# Calculated change in volume per atom, substitution energy and distance to the site's neighbours of sulfur-doped crystals that contain tin

This table holds calculated change in volume per atom, substitution energy and distance to the site's neighbours for 7 sulfur-doped crystals that contain tin. The calculations used PET-OMAD-S as implemented in UPET.

```
crystal     crystal structure                     defect  change in volume (%)  substitution energy (eV)  mean distance to neighbours (Å)
SiSn                     Pmma  S-doped, cell of 32 atoms                −2.244                     −0.74                             2.72
CdSnSb2                   R3m  S-doped, cell of 28 atoms                −1.487                     −0.07                             2.72
SnTe                rock salt  S-doped, cell of 32 atoms                −0.970                     −0.07                             3.03
Ge2SnTe2Se               P3m1  S-doped, cell of 24 atoms                −0.721                      0.02                             2.87
ZnSnAs2                 I-42d  S-doped, cell of 32 atoms                −0.312                     −0.43                             2.53
Si5Ge4Sn                 Imm2  S-doped, cell of 50 atoms                 0.366                      1.09                             2.50
Zn3Sn2PbP6              P-4m2  S-doped, cell of 24 atoms                 0.735                     −0.34                             2.52
```

Where the distance to the site's neighbours is larger, the change in volume per atom is usually smaller. Compare S-doped SnTe and S-doped SiSn: distance to the site's neighbours 3.03 Å against 2.72 Å, change in volume per atom −0.970 % against −2.244 %. Despite the larger distance to the site's neighbours, S-doped SnTe has the larger change in volume per atom. S-doped SnTe has the largest distance to the site's neighbours in the table (3.03 Å), and S-doped Si5Ge4Sn has the smallest distance to the site's neighbours (2.50 Å). Neutral defects only. The reference for exchanged atoms is the pure elements.